## Results for single layers that contain sulfur: electron affinity, mean nearest-neighbour distance and ionisation energy

Below are the electron affinity, mean nearest-neighbour distance and ionisation energy of 19 single layers that contain sulfur. They were calculated with VASP, using PBEsol.

```
crystal     electron affinity (eV)  mean nearest-neighbour distance (Å)  ionisation energy (eV)
ZrHfSnS6                       5.5                                 2.51                   6.484
TiSn3S8                        6.0                                 2.51                   6.387
ZrHf4TiS12                     5.5                                 2.49                   6.201
TiSeS                          5.8                                 2.44                   6.148
Hf4SeS7                        5.2                                 2.53                   6.143
Zr2TiS6                        5.6                                 2.47                   6.133
PbSO3                          2.0                                 1.70                   5.761
Ge3Se2S4                       5.7                                 2.43                   5.697
CrPS4                          5.0                                 2.10                   5.638
Al4Te2SeS                      4.0                                 2.50                   5.620
CdS                            4.5                                 2.65                   5.234
MnBiSbS4                       4.6                                 2.63                   5.208
NbSeSI2                        3.8                                 2.53                   5.159
ZnAl2S4                        3.6                                 2.26                   5.068
HgBiSeS2                       4.3                                 2.42                   5.064
ZrTiSeS2O3                     4.5                                 1.98                   4.992
SbAsTe2S                       4.3                                 2.78                   4.785
Ge4SeS3                        3.4                                 2.40                   4.504
Cs2S                           0.9                                 3.34                   2.292
```

A larger electron affinity generally went together with a higher ionisation energy. Against this tendency, the ionisation energy of ZrTiSeS2O3 (4.992 eV) was lower than that of PbSO3 (5.761 eV), even though its electron affinity was larger (4.5 eV against 2.0 eV). Averaged over the 3 crystals that contain hafnium, the ionisation energy was 6.276 eV. For the remaining crystals the mean was 5.231 eV. Of all entries, the ionisation energy of ZrHfSnS6 was highest (6.484 eV), and that of Cs2S was lowest (2.292 eV).